## Density of states near the Fermi level and mean nearest-neighbour distance of films that contain selenium

For 19 films that contain selenium, the density of states near the Fermi level and mean nearest-neighbour distance were calculated at the PBEsol level using VASP 6.6.1. The results are collected in the following table.

| crystal | crystal structure | film | DOS within 0.2 eV of the Fermi level (states/eV per atom) | mean nearest-neighbour distance (Å) |
|---|---|---|---|---|
| LuSe(110) | – | 10 Å, Lu at the surface | 0.736 | 2.74 |
| HfSnSe4(001) | I4_1/a | 13.7 Å | 0.234 | 2.62 |
| ScMn2Se3(001) | – | 8 Å, Mn at the surface | 0.390 | 2.61 |
| TlAuSe2(100) | I-4m2 | 5.5 Å | 0.717 | 2.60 |
| Cd3Se2S(10-10) | P-3m1 | 10.2 Å | 0.074 | 2.56 |
| TiSe(001) | Pnma | 6.2 Å | 1.009 | 2.52 |
| MnFe2Se3(001) | – | 8 Å, Fe at the surface | 1.799 | 2.50 |
| KNi2Se2(100) | I4/mmm | 5.8 Å | 1.177 | 2.47 |
| PdSe2(100) | Pa-3 | 6.2 Å | 0.264 | 2.46 |
| NiSe(10-10) | NiAs type | 12.7 Å | 0.658 | 2.43 |
| Sc2Se2O(0001) | – | 7 Å, Se at the surface | 0.658 | 2.40 |
| Cu3Se2(100) | P-42_1m | 6.2 Å | 0.713 | 2.32 |
| Cu2SeBr(11-20) | R3m | 7.7 Å | 0.537 | 2.30 |
| Ni2SeS(11-20) | P-6m2 | 3.5 Å | 1.023 | 2.22 |
| Hf3W3Se2O10(010) | – | 10 Å, Se at the surface | 0.636 | 2.06 |
| W2SeO3(100) | – | 10 Å, Se at the surface | 0.499 | 2.04 |
| Cu2SeO(110) | – | 8 Å, O at the surface | 0.949 | 2.03 |
| Ti3Nb3Se2O10(100) | – | 10 Å, Se at the surface | 0.514 | 2.02 |
| Ti3SeO5(100) | – | 14 Å, Se at the surface | 0.314 | 1.97 |

Within this set, the mean nearest-neighbour distance does not follow the density of states near the Fermi level in any clear way. At one end of the density of states near the Fermi level range stands MnFe2Se3(001) with 1.799 states/eV per atom. At the other end stands Cd3Se2S(10-10) with 0.074 states/eV per atom.